### Calculated elastic constant C13 and electronic permittivity of crystals that contain yttrium

I've put the elastic constant C13 and electronic permittivity of 20 crystals that contain yttrium into the table below. The figures come from PBEsol calculations run in VASP.

```
crystal            C13 (GPa)  electronic relative permittivity
YScIn2N4 (R-3m)           98                              9.03
YGa2N3 (I-4m2)           126                              6.96
LuYAl2O6 (R3)            122                              3.99
YScAl2O6 (P4/mmm)        118                              5.54
RbYS2 (R-3m)              26                              5.02
YScN2 (R3m)               92                              6.82
YAgSe2 (P3m1)             47                              8.62
LiYO2 (I4_1/amd)          79                              3.84
YOF (R-3m)               101                              3.48
LiYS2 (I-42d)             32                              4.47
YInN2 (I4_1/amd)         124                              9.38
Y2AlGaO6 (R3)             81                              4.37
Y2SeO2 (P-3m1)            74                              5.66
LuYV2O8 (I-4)            106                              5.23
Y2GaN3 (P3m1)             87                              7.44
YTaSi2O8 (I-4)           147                              4.58
YGaN2 (R-3m)             100                              9.05
YAlN2 (R3m)               89                              6.55
YScN2 (P-4m2)            122                              6.87
YInN2 (R-3m)              94                              8.82
```

The electronic permittivity does not follow the elastic constant C13 in any clear way in this set.